Using PBE in VASP, we obtained the Debye temperature, mean nearest-neighbour distance and formation energy of 9 crystals that contain beryllium. The table shows them.

```
crystal,elastic Debye temperature (K),mean nearest-neighbour distance (Å),formation energy (eV/atom)
BeCd2Te2Se (P3m1),193,2.552,-0.44
BeCd2TeSe2 (P3m1),212,2.494,-0.53
Be2Cd2Te3Se (R3m),223,2.481,-0.40
BeCdSn2P4 (I-4),342,2.343,-0.15
NaBeAs (P6_3/mmc),401,2.529,-0.39
LiBeAs (P4/nmm),425,2.444,-0.49
Be2AlNi3 (P-3m1),442,2.299,-0.48
BeNi (CsCl type),611,2.262,-0.47
HfBe5 (P6/mmm),661,2.234,-0.23
```

In most cases, a higher Debye temperature goes with a smaller mean nearest-neighbour distance. Compare NaBeAs with Be2Cd2Te3Se. The Debye temperature of NaBeAs is higher, at 401 K against 223 K. But its mean nearest-neighbour distance is larger, at 2.529 Å against 2.481 Å. The highest Debye temperature in the table belongs to HfBe5 (661 K). The lowest Debye temperature belongs to BeCd2Te2Se (193 K). The mean Debye temperature is 209 K among the 3 crystals that contain selenium and 480 K among the remaining ones.